**Point defects in crystals that contain germanium compared by substitution energy and change in volume per atom**

Calculated values of substitution energy and change in volume per atom are tabulated for 17 point defects in crystals that contain germanium. The method is LDA and the program CP2K.

| crystal | crystal structure | defect | substitution energy (eV) | change in volume (%) |
|---|---|---|---|---|
| ZnGeP2 | P-4m2 | S-doped, cell of 32 atoms | -0.18 | 0.8 |
| SiGeO4 | Cmmm | Ga-doped, cell of 24 atoms | 4.54 | 3.6 |
| GeSn | zinc blende | B-doped, cell of 32 atoms | 1.17 | -4.4 |
| Ge | P6_3/mmc | H-doped, cell of 48 atoms | 1.76 | -1.7 |
| Si7Ge6C | R3 | Ga-doped, cell of 28 atoms | 0.52 | 0.4 |
| SiGeSn2 | P3m1 | Sb-doped, cell of 32 atoms | 0.33 | 2.1 |
| SiGe2 | I-4m2 | Sn-doped, cell of 30 atoms | 0.31 | 1.5 |
| GeSb2Te2Se2 | R3m | Ga-doped, cell of 28 atoms | -0.16 | -0.5 |
| GeO2 | Pbcn | H-doped, cell of 24 atoms | 4.78 | 2.4 |
| Ge7Sn | P3m1 | Al-doped, cell of 32 atoms | -0.21 | -1.7 |
| SiGe3 | P-6m2 | In-doped, cell of 32 atoms | 0.93 | 1.5 |
| Si3Ge5 | P3m1 | Al-doped, cell of 32 atoms | 0.45 | 0.4 |
| CdGeP2 | I-42d | Ti-doped, cell of 32 atoms | -0.04 | -0.6 |
| SiGe | I-4m2 | P-doped, cell of 30 atoms | 0.35 | -0.6 |
| Ge6Te5S | P1 | C-doped, cell of 24 atoms | 4.74 | -2.9 |
| Si5Ge2 | Imm2 | C-doped, cell of 28 atoms | 1.32 | -4.8 |
| Si6GeSn | P-42m | Sb-doped, cell of 32 atoms | 0.84 | 1.2 |

The change in volume per atom and the substitution energy appear unrelated for these crystals. Of all the entries, Ga-doped SiGeO4 has the largest change in volume per atom, at 3.6 %. The smallest is that of C-doped Si5Ge2, at -4.8 %. Defect energies here are for neutral defects, with atoms exchanged with the pure elements.